Volume per atom, density and band gap for crystals that contain nitrogen

This table lists volume per atom, density and band gap for 9 crystals that contain nitrogen. All values were calculated with PBE+rVV10L in VASP 6.6.1.

| crystal | structure | volume per atom (Å³) | density (g/cm³) | band gap (eV) |
|---|---|---|---|---|
| BN | P6_3/mmc | 9.4 | 2.200 | 3.706 |
| Ti2N2O | Cmc2_1 | 16.5 | 2.808 | 2.095 |
| AlBN2 | P3m1 | 8.3 | 3.286 | 4.167 |
| Zn2IN | P3m1 | 20.2 | 5.592 | 0.150 |
| NbN | zinc blende | 13.7 | 6.496 | 0.000 |
| MoN | WC type | 10.1 | 9.017 | 0.000 |
| LuTaN2F2 | P-4m2 | 12.0 | 9.771 | 2.239 |
| HfRu2N3 | P-3m1 | 10.2 | 11.432 | 0.000 |
| ZrWN2 | R-3m | 11.0 | 11.445 | 0.000 |

A larger band gap tends to go with a lower density. LuTaN2F2 and Zn2IN run against this tendency. The band gap of LuTaN2F2 is larger, at 2.239 eV against 0.150 eV. Yet its density is higher, at 9.771 g/cm³ against 5.592 g/cm³.